For 17 crystals of four elements, the elastic constant C44, longitudinal speed of sound and elastic constant C12 were computed at the PET-MAD-S 1.6 level with UPET. The table gives the results.

\begin{tabular}{lrrrr}
\hline
crystal & structure & C44 (GPa) & longitudinal speed of sound (km/s) & C12 (GPa) \\
\hline
Cs2SBrF6 & Fm-3m & 3.98 & 2.7 & 5.04 \\
CdHg2Te2S & P3m1 & 10.42 & 2.9 & 33.07 \\
Hg4TeSe2S & P3m1 & 11.16 & 2.9 & 37.83 \\
Cs2TiAg2Te4 & P4\_2/mcm & 11.21 & 2.5 & 12.97 \\
GaCuTeSe & P3m1 & 17.57 & 3.9 & 43.72 \\
BeAg2PbS4 & I-42m & 25.99 & 4.0 & 53.44 \\
Cu2HgSnSe4 & I-4 & 28.97 & 3.6 & 49.63 \\
Zn2BeSeS2 & P3m1 & 35.00 & 5.5 & 48.34 \\
La2InAu2Ge & P3m1 & 36.70 & 3.3 & 76.06 \\
Ga4InAsP4 & R3m & 37.25 & 5.3 & 42.79 \\
Ca2Cu2AsP & P-6m2 & 42.05 & 5.4 & 43.90 \\
Al4In2PN5 & P3m1 & 43.10 & 7.2 & 103.09 \\
SrPd2AsP & I4mm & 44.48 & 4.4 & 40.70 \\
GaIn2As2N & I-4m2 & 47.19 & 4.6 & 33.81 \\
Ba3TiSn2O9 & P-3m1 & 105.48 & 6.7 & 88.70 \\
Ga2InB2N5 & I-4m2 & 126.56 & 8.1 & 67.17 \\
Hf2TaNbN4 & P3m1 & 169.32 & 6.1 & 146.27 \\
\hline
\end{tabular}

- No crystal in the table exceeds the elastic constant C12 of Hf2TaNbN4, and none falls below that of Cs2SBrF6.
- The elastic constant C12 and the longitudinal speed of sound tend to move together. Where the elastic constant C12 is higher, the longitudinal speed of sound is mostly higher too.
- Compare La2InAu2Ge and Ga4InAsP4: the elastic constant C12 is 76.06 GPa for La2InAu2Ge and 42.79 GPa for Ga4InAsP4, while the longitudinal speed of sound is 3.3 km/s and 5.3 km/s. Against the tendency, the longitudinal speed of sound of La2InAu2Ge is lower.
- Cu2HgSnSe4 and GaIn2As2N do not follow the tendency either. Cu2HgSnSe4 reaches the higher elastic constant C12 of the two (49.63 GPa against 33.81 GPa), yet its longitudinal speed of sound (3.6 km/s) is lower than that of GaIn2As2N (4.6 km/s).
- The 4 crystals that contain nitrogen have a mean elastic constant C12 of 87.59 GPa, the others one of 44.32 GPa.